## Point defects in crystals that contain selenium: calculated maximum shift of a host atom and outward shift of the neighbours

For 13 point defects in crystals that contain selenium, the maximum shift of a host atom and outward shift of the neighbours given in the table were obtained from CHGNet 0.3.0+D3(BJ) calculations performed with the chgnet package.

```
crystal     crystal structure                                                                   defect  max. shift of a host atom (Å)  mean outward shift of neighbours (Å)
In4TeSeS2                P3m1                         S-on-Te antisite (site 1 of 2), cell of 48 atoms                           0.20                                 -0.20
Ga2In2Se3S                R3m                        Ga-on-In antisite (site 1 of 2), cell of 32 atoms                           0.32                                 -0.15
Sb4Te3Se3                C2/m                        Se-on-Te antisite (6-fold site), cell of 30 atoms                           0.17                                 -0.12
WSeS                   P6_3mc                                             Se vacancy, cell of 23 atoms                           0.04                                 -0.01
W2Se3S                   P3m1                               Se vacancy (site 3 of 3), cell of 23 atoms                           0.04                                  0.01
W2SeS3                      –                  Se-on-S antisite (site 3 of 3), sheet, cell of 36 atoms                           0.03                                  0.01
BaSe                   I4/mmm   Se vacancy, −0.75% biaxial strain in the (001) plane, cell of 31 atoms                           0.09                                  0.07
ZrSe2               CdI2 type                                             Zr vacancy, cell of 26 atoms                           0.79                                  0.10
BeSe              zinc blende                                      Be-on-Se antisite, cell of 54 atoms                           0.10                                  0.10
Mo2Se3S                  P3m1               Se-on-Mo antisite (next to 3 S and 3 Se), cell of 24 atoms                           0.18                                  0.12
HfSe2               CdI2 type  Se vacancy, −0.75% biaxial strain in the (0001) plane, cell of 26 atoms                           0.13                                  0.13
GaIn3TeSe3               P3m1                                      In-on-Ga antisite, cell of 32 atoms                           0.49                                  0.15
GeSnSeS3                 P3m1                                S vacancy (site 1 of 3), cell of 23 atoms                           0.23                                  0.19
```

No systematic connection between the outward shift of the neighbours and the maximum shift of a host atom is apparent in these data. The largest maximum shift of a host atom in the table is found for the Zr vacancy in ZrSe2, at 0.79 Å, and the smallest for the Se-on-S antisite in W2SeS3, at 0.03 Å. The 3 crystals that contain tungsten have a mean maximum shift of a host atom of 0.04 Å, while the remaining ones average 0.27 Å.